Calculated band gaps of crystals that contain indium

The table lists band gaps for 11 crystals that contain indium, calculated with r2SCAN+D4 in VASP. These calculations use structures relaxed with r2SCAN. Only the mean atomic mass is not a calculated quantity, as it is set by the formula.

```
crystal             band gap (eV)  mean atomic mass (u)
GaInSb2 (P-4m2)              0.00                 107.0
In2BSb3 (Imm2)               0.00                 101.0
GaIn5Sb6 (P3m1)              0.00                 114.5
In2SbAs (R3m)                0.00                 106.6
AlIn4BBi4P2 (C222)           0.00                 116.2
In3SbP2 (Pmm2)               0.15                  88.0
In6SbAsP4 (Pm)               0.20                  84.1
AlGa6InSb8 (F-43m)           0.36                  95.9
In6SbAsP4 (C222)             0.47                  84.1
AlIn2Sb3 (C222)              0.63                 103.7
Ga2In4As3P3 (Cm)             0.65                  76.4
```

A higher mean atomic mass mostly goes with a smaller band gap. Compared with In3SbP2, AlIn2Sb3 has a higher mean atomic mass (103.7 u, 88.0 u) and still a larger band gap (0.63 eV, 0.15 eV).